### Crystals of space group R-3m: maximum atomic spin moment and band gap

Below are the maximum atomic spin moment and band gap of 6 crystals of space group R-3m. All values come from calculations with r2SCAN+rVV10 in the unnamed plane-wave code.

| crystal | max. spin moment of an atom (μB) | band gap (eV) |
|---|---|---|
| NiBr2 | 1.536 | 1.66 |
| NiCl2 | 1.591 | 2.21 |
| HfFe3 | 2.467 | 0.00 |
| CoCl2 | 2.602 | 1.51 |
| ZrFe6Ge4 | 2.783 | 0.00 |
| MnO | 4.159 | 1.68 |

Of all entries, MnO shows the largest maximum atomic spin moment and NiBr2 the smallest, with 4.159 μB and 1.536 μB respectively. No clear link between the band gap and the maximum atomic spin moment appears among these crystals. Consider NiBr2 and MnO: the band gaps are nearly equal, 1.66 eV and 1.68 eV, but the maximum atomic spin moments are 1.536 μB and 4.159 μB.